### Table of density of states near the Fermi level and defect formation energy for point defects in crystals that contain aluminium

The values of density of states near the Fermi level and defect formation energy shown here for 21 point defects in crystals that contain aluminium come from PBEsol calculations carried out in GPAW 26.7.0.

```
crystal      crystal structure                                                                         defect  DOS within 0.4 eV of the Fermi level (states/eV per atom)  defect formation energy (eV)
Al8C3N4                   R-3m                                      N vacancy (site 2 of 2), cell of 44 atoms                                                      0.061                           4.2
AlB2As2P                  P3m1                               B-on-Al antisite (site 2 of 2), cell of 48 atoms                                                      0.099                           0.2
Al3InPN3                    Cm                                      N vacancy (site 2 of 3), cell of 23 atoms                                                      0.148                           2.7
AlMoB                     Cmcm                                                   Al vacancy, cell of 29 atoms                                                      0.245                           1.4
Al5W                    P6_322                                     Al vacancy (site 1 of 3), cell of 35 atoms                                                      0.267                           1.8
Al2Cu                     Pmmm                    Cu-on-Al antisite (next to 8 Al and 4 Cu), cell of 36 atoms                                                      0.331                           0.0
Al4CuAu                   I422                                            Cu-on-Au antisite, cell of 24 atoms                                                      0.335                           0.2
Ti2NbAl12Mo               Pmmm                                            Al-on-Ti antisite, cell of 32 atoms                                                      0.338                           2.9
Al8NiCuMo2              P4/mmm                    Ni-on-Mo antisite (next to 8 Al and 2 Cu), cell of 24 atoms                                                      0.353                           0.7
Al6Fe                     Cmcm                                               O interstitial, cell of 29 atoms                                                      0.358                          -2.1
Al2Pt             antifluorite                                                   Al vacancy, cell of 47 atoms                                                      0.380                           2.5
TiNbAlC                  P-6m2         Ti vacancy, +0.5% biaxial strain in the (0001) plane, cell of 31 atoms                                                      0.383                           5.2
TiNb2Al9                  C2/m                                     Al vacancy (site 2 of 5), cell of 35 atoms                                                      0.403                           2.9
Al6Pt6W                     Cm                                     Al vacancy (site 1 of 4), cell of 25 atoms                                                      0.417                           1.8
Hf2Al3Cu                    Cm                           Al vacancy (next to 2 Al and 1 Cu), cell of 35 atoms                                                      0.458                           2.4
TiAlCu6                   Pmm2                                     Cu vacancy (site 1 of 4), cell of 31 atoms                                                      0.473                           1.1
Al2PtRh                 P4/mmm  Rh-on-Pt antisite, −2.25% biaxial strain in the (001) plane, cell of 32 atoms                                                      0.485                          -0.3
BaAlGe                   P-6m2                                            Ge-on-Al antisite, cell of 24 atoms                                                      0.507                          -0.1
Ti2AlMo                Heusler                                            Mo-on-Ti antisite, cell of 32 atoms                                                      0.659                           0.4
AlPtMo6                   Pm-3                                                   Mo vacancy, cell of 31 atoms                                                      0.767                           3.2
AlCo                      R-3m                                            Co-on-Al antisite, cell of 32 atoms                                                      0.981                           0.1
```

Across these crystals, the defect formation energy and the density of states near the Fermi level do not appear to be related in any obvious way. In this set, the N vacancy in Al8C3N4 has the lowest density of states near the Fermi level, at 0.061 states/eV per atom, and the Co-on-Al antisite in AlCo the highest density of states near the Fermi level, at 0.981 states/eV per atom.